## Table of maximum gap near the Fermi level, change in volume per atom and distance to the site's neighbours for point defects in crystals that contain selenium

Values of maximum gap near the Fermi level, change in volume per atom and distance to the site's neighbours for 13 point defects in crystals that contain selenium follow. They were calculated with r2SCAN in VASP.

\begin{tabular}{lrrrrr}
\hline
crystal & crystal structure & defect & max. gap near the Fermi level (eV) & change in volume (\%) & mean distance to neighbours (Å) \\
\hline
Sn2Pb4Te5Se & P3m1 & Au-doped, cell of 36 atoms & 0.6 & -1.010 & 3.1285 \\
ZrSe2 & P2\_1/c & As-doped, cell of 24 atoms & 0.4 & 0.046 & 2.7791 \\
Zn2SeS & P3m1 & Al-doped, cell of 36 atoms & 2.1 & 1.053 & 2.3646 \\
Cd3Te2Se & I-4m2 & 20\% Cl & 1.0 & 1.115 & 2.8467 \\
MgZnSe2 & R-3m & In-doped, cell of 28 atoms & 0.7 & 2.338 & 2.7696 \\
Zn3CdTe2Se2 & Cmm2 & Sb-doped, cell of 32 atoms & 1.3 & 0.726 & 2.9088 \\
BeCd3Se2S2 & Cmm2 & In-doped, cell of 32 atoms & 1.4 & 4.240 & 2.6287 \\
Zn3CdSeS3 & R3m & 8.33\% Au & 1.6 & 0.624 & 2.5049 \\
PtSnSe4 & Imma & In-doped, cell of 24 atoms & 0.6 & 1.487 & 2.7610 \\
SnSe & rock salt & 25\% Bi & 0.3 & 1.914 & 3.0289 \\
Zn3TeSeS & Imm2 & In-doped, cell of 30 atoms & 0.9 & 2.544 & 2.7038 \\
Cd4Te3Se & R3m & P-doped, cell of 32 atoms & 1.0 & -1.000 & 2.5287 \\
Bi2SeO2 & I4/mmm & Y-doped, cell of 25 atoms & 1.2 & -0.611 & 2.2880 \\
\hline
\end{tabular}

The distance to the site's neighbours ranges from 2.2880 Å for Y-doped Bi2SeO2 to 3.1285 Å for Au-doped Sn2Pb4Te5Se. In most cases a crystal with a larger distance to the site's neighbours has a smaller maximum gap near the Fermi level. Sb-doped Zn3CdTe2Se2 is an exception: its distance to the site's neighbours is larger than that of In-doped PtSnSe4 (2.9088 Å against 2.7610 Å), yet its maximum gap near the Fermi level is larger (1.3 eV against 0.6 eV).